Listed below are the calculated outward shift of the neighbours, maximum atomic spin moment and maximum gap near the Fermi level of 6 tin vacancies. The calculations were done with PBE in GPAW 26.7.0.

```
crystal    crystal structure                                                               defect  mean outward shift of neighbours (Å)  max. spin moment of an atom (μB)  max. gap near the Fermi level (eV)
CdSnCl6                    –                                  Sn vacancy, sheet, cell of 31 atoms                                 -0.28                               0.2                               1.099
SiGeSnN4                  Pm                           Sn vacancy (site 1 of 2), cell of 27 atoms                                  0.08                               0.3                               0.566
GeSnO4                Pmn2_1                                         Sn vacancy, cell of 23 atoms                                  0.08                               0.4                               0.602
SnO2                P4_2/mnm  Sn vacancy, +3% biaxial strain in the (001) plane, cell of 23 atoms                                  0.14                               0.4                               0.912
Mg2GeSnO6                 R3                                         Sn vacancy, cell of 39 atoms                                  0.19                               0.4                               2.076
HfSn3C4                P-43m                                         Sn vacancy, cell of 31 atoms                                  0.24                               0.1                               0.691
```

For these crystals, the outward shift of the neighbours and the maximum gap near the Fermi level appear to vary independently of each other. Of all entries, the Sn vacancy in HfSn3C4 shows the largest outward shift of the neighbours, at 0.24 Å, while the Sn vacancy in CdSnCl6 shows the smallest outward shift of the neighbours, at -0.28 Å.